Calculations with PBE+U in SIESTA give the gap between filled and empty levels and maximum atomic spin moment of the 9 point defects in crystals that contain manganese shown in the table. The crystal structures were relaxed beforehand with PBEsol.

```
crystal    crystal structure                                             defect  gap between filled and empty levels (eV)  max. spin moment of an atom (μB)
RbMnF3      cubic perovskite                         Fe-doped, cell of 40 atoms                                     0.000                             4.691
Ca3MnO4                 C2/m  8.33% Sc, +0.5% biaxial strain in the (010) plane                                     0.000                             4.537
Mn2BiSbO6                 R3                  Cu interstitial, cell of 31 atoms                                     0.000                             4.197
MnCr2O4               spinel                       Cr vacancy, cell of 27 atoms                                     0.084                             4.493
MnNiF4                  Cmmm                       Mn vacancy, cell of 23 atoms                                     0.381                             4.601
SrMnSbF               P4/nmm                         Zn-doped, cell of 32 atoms                                     0.874                             4.563
Mn2ZnO4             I4_1/amd                Mn-on-Zn antisite, cell of 28 atoms                                     0.957                             4.605
Cs2MnF6                Fm-3m                        F vacancy, cell of 35 atoms                                     1.893                             3.699
Li2MnSiO4              I-42m          O vacancy (site 2 of 2), cell of 31 atoms                                     2.781                             4.720
```

Knowing the gap between filled and empty levels of a crystal in this table says little about its maximum atomic spin moment.